## The band gap and maximum atomic spin moment of crystals that contain manganese, as calculated

Here are 10 crystals that contain manganese with their band gap and maximum atomic spin moment, calculated with HSE03 using VASP 6.6.1. These calculations start from structures that had already been relaxed with PBE. As for the mean atomic mass, that is taken from the formula rather than calculated.

<table>
<tr><th>crystal</th><th>mean atomic mass (u)</th><th>band gap (eV)</th><th>max. spin moment of an atom (μB)</th></tr>
<tr><td>MnSO4 (Cmcm)</td><td>25.17</td><td>4.7</td><td>4.625</td></tr>
<tr><td>MnF2 (P4_2/mnm)</td><td>30.98</td><td>4.6</td><td>4.638</td></tr>
<tr><td>Mn2P2O7 (C2/m)</td><td>25.80</td><td>4.2</td><td>4.627</td></tr>
<tr><td>MnSe (I-4m2)</td><td>66.95</td><td>3.0</td><td>4.432</td></tr>
<tr><td>VMn2PO7 (Cm)</td><td>27.62</td><td>1.6</td><td>4.535</td></tr>
<tr><td>MnZnSO (P3m1)</td><td>42.09</td><td>1.5</td><td>4.561</td></tr>
<tr><td>MnCdTe2 (P3m1)</td><td>105.64</td><td>1.4</td><td>4.520</td></tr>
<tr><td>MnHgTe2 (P-4m2)</td><td>127.68</td><td>1.2</td><td>4.420</td></tr>
<tr><td>V2Mn2O7 (C2/m)</td><td>29.43</td><td>1.1</td><td>4.484</td></tr>
<tr><td>MnHgS2 (P3m1)</td><td>79.91</td><td>0.8</td><td>4.505</td></tr>
</table>

- On the whole, the maximum atomic spin moment rises with the band gap in this table.
- Against this, MnSe has a larger band gap than MnCdTe2 (3.0 eV against 1.4 eV), while its maximum atomic spin moment is smaller: 4.432 μB against 4.520 μB.
- Another case is MnHgTe2, which has a larger band gap than MnHgS2 (1.2 eV vs. 0.8 eV) and still ends up with a smaller maximum atomic spin moment: 4.420 μB, compared with 4.505 μB for MnHgS2.
- Of all the crystals here, MnF2 has the largest maximum atomic spin moment (4.638 μB) and MnHgTe2 the smallest (4.420 μB).